### Crystals of space group P3m1 that contain sulfur and their lattice parameter a and elastic constant C11

This section treats 8 crystals of space group P3m1 that contain sulfur. The table gives their lattice parameter a and elastic constant C11, each computed with LDA in SIESTA.

```
crystal	a (Å)	C11 (GPa)
LiAlS2	3.735	90.3
Zn2TeS	4.031	98.9
Mg2SeS	4.115	78.9
Hf2SeS3	3.585	151.9
Al4Se3S	3.668	100.2
ZnHgS2	3.905	90.3
LiInS2	3.955	74.2
LiGaS2	3.753	88.8
```

Hf2SeS3 shows the highest elastic constant C11 in the table (151.9 GPa), while LiInS2 shows the lowest (74.2 GPa). The lattice parameter a and the elastic constant C11 largely run against each other: where the lattice parameter a is larger, the elastic constant C11 is usually lower. Compare Zn2TeS with LiGaS2. The lattice parameter a of Zn2TeS is larger (4.031 Å against 3.753 Å), while its elastic constant C11 is higher (98.9 GPa against 88.8 GPa). The series LiAlS2 90.3 GPa, LiGaS2 88.8 GPa, LiInS2 74.2 GPa changes only one element, moving down its group, and the elastic constant C11 drops at each step.